The table below lists the ionisation energy, surface energy relative to the bulk and H2 and electron affinity of 6 films with (110) faces, as calculated with PBEsol in Quantum ESPRESSO.

| crystal | crystal structure | film | ionisation energy (eV) | surface energy against bulk and H2 (J/m²) | electron affinity (eV) |
|---|---|---|---|---|---|
| C(110) | diamond | 7.5 Å, H-capped | 3.21 | −0.821 | 1.03 |
| SnC(110) | zinc blende | 8.9 Å, H-capped | 4.51 | −0.241 | 2.77 |
| SiC(110) | zinc blende | 9.2 Å, H-capped | 5.10 | −0.059 | 3.19 |
| Si3Sn(110) | C2/m | 7.7 Å, H-capped | 4.97 | 0.262 | 3.44 |
| GeSn(110) | zinc blende | 10.8 Å, H-capped | 4.39 | 0.407 | 3.93 |
| Sn(110) | diamond | 11.6 Å, H-capped | 4.45 | 0.465 | 4.15 |

When sorted by surface energy relative to the bulk and H2, the crystals appear in exactly the same order as when sorted by electron affinity. Separating the 3 crystals that contain carbon from the others gives mean electron affinities of 2.33 eV and 3.84 eV, respectively. Of the crystals listed, Sn(110) has the largest electron affinity, 4.15 eV, and C(110) has the smallest electron affinity, 1.03 eV.